Elemental crystals compared by volume per atom, c-axis Drude plasma energy, bulk modulus and c-axis product of resistivity and mean free path

This covers 7 elemental crystals. The volume per atom, c-axis Drude plasma energy, bulk modulus and c-axis product of resistivity and mean free path in the table were all obtained from PBEsol calculations in GPAW.

<table>
<tr><th>crystal</th><th>volume per atom (Å³)</th><th>c-axis Drude plasma energy (eV)</th><th>bulk modulus (GPa)</th><th>c-axis product of resistivity and mean free path (×10⁻¹⁶ Ω m²)</th></tr>
<tr><td>Si (I4_1/amd)</td><td>15.1</td><td>10.896</td><td>117.9</td><td>6.1</td></tr>
<tr><td>Ir (hcp)</td><td>14.1</td><td>10.700</td><td>378.6</td><td>2.7</td></tr>
<tr><td>Os (hcp)</td><td>13.8</td><td>9.530</td><td>434.9</td><td>4.3</td></tr>
<tr><td>Ag (hcp)</td><td>16.7</td><td>9.061</td><td>118.0</td><td>8.7</td></tr>
<tr><td>Cd (P6_3/mmc)</td><td>20.6</td><td>9.040</td><td>60.8</td><td>9.5</td></tr>
<tr><td>Mg (hcp)</td><td>22.4</td><td>8.065</td><td>38.1</td><td>8.9</td></tr>
<tr><td>Ti (P6/mmm)</td><td>16.4</td><td>3.309</td><td>122.0</td><td>14.8</td></tr>
</table>

Crystals with a higher bulk modulus mostly have a smaller volume per atom, though not in every case. One exception is Ag compared with Si: the bulk modulus of Ag is higher (118.0 GPa against 117.9 GPa), but its volume per atom is larger, at 16.7 Å³ against 15.1 Å³.